Crystals that contain silver: mean nearest-neighbour distances

The table below lists the mean nearest-neighbour distances of 14 crystals that contain silver, calculated with EAM in LAMMPS. The mean atomic mass requires no calculation beyond the formula itself.

| crystal | structure | mean nearest-neighbour distance (Å) | mean atomic mass (u) |
|---|---|---|---|
| TiAg | C2/m | 2.8871 | 77.87 |
| Al7Ag | R-3m | 2.8606 | 37.09 |
| AlAg | CsCl type | 2.8541 | 67.43 |
| Ag2Pd | Immm | 2.8173 | 107.39 |
| FeCoAgPb | F-43m | 2.8117 | 107.46 |
| CuAg3 | P6_3/mmc | 2.7936 | 96.79 |
| NiAg2Au4Pt | P4/mmm | 2.7585 | 157.17 |
| AgAuPt2 | Pmm2 | 2.7545 | 173.75 |
| Ag2AuPt3 | P4/mmm | 2.7484 | 166.33 |
| NiAg3 | P-6m2 | 2.7392 | 95.58 |
| CoAg | P4/mmm | 2.7200 | 83.40 |
| Co4Ag3Pd | R-3m | 2.6962 | 83.22 |
| Co2CuAg | P2/m | 2.6248 | 72.32 |
| NiCu2Ag | P3m1 | 2.5699 | 73.41 |

The mean atomic mass and the mean nearest-neighbour distance vary largely independently of each other in these data.